Using revPBE as implemented in SIESTA 5.4.2, the density of states near the Fermi level, volume per atom, formation energy and Fermi velocity were computed for 11 crystals of two elements. The table summarizes these values.

```
crystal               DOS within 0.2 eV of the Fermi level (states/eV per atom)  volume per atom (Å³)  formation energy (eV/atom)  mean Fermi velocity (×10⁵ m/s)
NiW (CsCl type)                                                            1.49                  13.7                      0.3453                            2.90
CuRu2 (P4/mmm)                                                             1.61                  15.9                      1.1337                            3.60
TaP (WC type)                                                              0.15                  16.1                     -0.9333                            4.08
LiAg (CsCl type)                                                           0.29                  16.7                     -0.2324                            9.21
AgPt (R-3m)                                                                0.44                  16.8                     -0.0395                            8.03
Ta2Cu (P4/mmm)                                                             0.64                  18.3                      0.7368                            4.39
Nb2Cu (P4/mmm)                                                             0.73                  18.5                      0.6823                            4.28
Al2Au (antifluorite)                                                       0.30                  19.0                     -0.3830                           11.22
YCu (CsCl type)                                                            0.60                  21.1                     -0.1976                            5.72
CaGa2 (P6/mmm)                                                             0.47                  24.2                     -0.5007                            5.82
InTl (R-3m)                                                                0.54                  30.6                      0.0284                           10.79
```

In this set, InTl stands at the top in volume per atom, with 30.6 Å³, and NiW at the bottom, with 13.7 Å³. A larger volume per atom usually goes together with a higher Fermi velocity in this table. A case that does not fit is that of Nb2Cu and LiAg. The volume per atom is 18.5 Å³ for Nb2Cu and 16.7 Å³ for LiAg, and the Fermi velocity is 4.28 ×10⁵ m/s and 9.21 ×10⁵ m/s, so the crystal with the larger volume per atom here has the lower Fermi velocity.